A table of ionisation energy and electron affinity for films with (100) faces

We worked through 9 films with (100) faces in GPAW 26.7.0, computing the ionisation energy and electron affinity of each with LDA, and the results went into the table below. We did not relax the structures in these runs. That had been done beforehand with PBEsol.

| crystal | crystal structure | film | ionisation energy (eV) | electron affinity (eV) |
|---|---|---|---|---|
| Pb3Te2S(100) | I4/mmm | 11.1 Å | 4.50 | 4.47 |
| In3SbP2(100) | I-4m2 | 6.5 Å | 4.90 | 4.85 |
| LiBiTeSe(100) | Pmn2_1 | 8.9 Å | 5.12 | 4.49 |
| Al2GaP2N(100) | Imm2 | 5.4 Å | 5.28 | 5.08 |
| GaIn2P3(100) | I-4m2 | 6.1 Å | 5.36 | 5.03 |
| ZrO2(100) | – | 9 Å, Zr at the surface | 5.47 | 2.49 |
| Zn2TeSe(100) | Pmn2_1 | 8.3 Å | 5.76 | 3.78 |
| Al2O3(100) | C2/m | 22.9 Å | 7.11 | 2.78 |
| TiO2(100) | C2/m | 11.7 Å | 7.84 | 5.06 |

Knowing the ionisation energy of a crystal in this set told us little about its electron affinity.